# Formation energy and maximum atomic spin moment of crystals that contain platinum

Below are calculated formation energy and maximum atomic spin moment for 17 crystals that contain platinum. Method: PBE, program: GPAW.

```
crystal              formation energy (eV/atom)  max. spin moment of an atom (μB)
GaFe6Pt (P4/mmm)                          -0.08                               2.6
FeCo2Pt3 (C2/m)                           -0.13                               3.0
FePt2Re (Pmmm)                            -0.06                               2.6
Al5CoNi2PtRu (Amm2)                       -0.70                               0.7
Al5CoPt3Ru (Amm2)                         -0.82                               0.5
Fe9NiPt2 (P4/mmm)                         -0.04                               2.8
NiPt (P2)                                 -0.05                               0.9
FePt (R-3m)                               -0.11                               2.9
CoNiPdPt (P4mm)                           -0.03                               2.0
FeCuPt2 (P4/mmm)                          -0.17                               3.1
Fe5NiPt2 (Cmmm)                           -0.11                               2.7
MnCoNiPt (Pmmm)                           -0.13                               3.1
Fe5Pt2Ru (Cmmm)                           -0.01                               2.7
Ni2PdPt (P2/m)                             0.00                               0.9
Co4NiCu5Pt2 (Pmm2)                         0.05                               1.8
MnNi2Pt (Pmmm)                            -0.10                               3.3
CoNiPt (Imm2)                             -0.07                               1.9
```

- Sorting by formation energy tells little about maximum atomic spin moment. The two look unrelated in this set.
- Averaged over the 8 crystals that contain iron, the maximum atomic spin moment is 2.8 μB. For the rest it is 1.7 μB.
- The maximum atomic spin moment runs from 0.5 μB for Al5CoPt3Ru up to 3.3 μB for MnNi2Pt.